For 15 crystals of space group R-3m, we calculated the formation energy, density and density of states near the Fermi level with r2SCAN+SOC, using the unnamed plane-wave code. The results are given below.

```
crystal  formation energy (eV/atom)  density (g/cm³)  DOS within 0.2 eV of the Fermi level (states/eV per atom)
W3N2                           0.07            16.97                                                       0.45
Ta3Mo2                        -0.18            14.42                                                       0.74
CuAuSn                         0.01            11.05                                                       0.34
ZrHfN2                        -1.92            10.45                                                       0.31
LaHfN2                        -1.78            10.03                                                       0.26
Hf2AlC                        -0.76             9.97                                                       0.26
HfTiN2                        -1.89             9.96                                                       0.39
WB3                           -0.30             9.83                                                       0.09
CuAgSn                         0.11             8.34                                                       0.30
InCuSn                        -0.01             7.71                                                       0.35
AgInTe2                       -0.26             7.28                                                       0.45
InCuTe2                       -0.17             7.23                                                       0.55
Zn2InN                         0.14             7.18                                                       0.23
CuSbTe2                        0.01             7.12                                                       0.32
Ti3Mo2                        -0.11             6.88                                                       1.18
```

Ordering the crystals by density of states near the Fermi level does not produce a recognizable trend in the formation energy.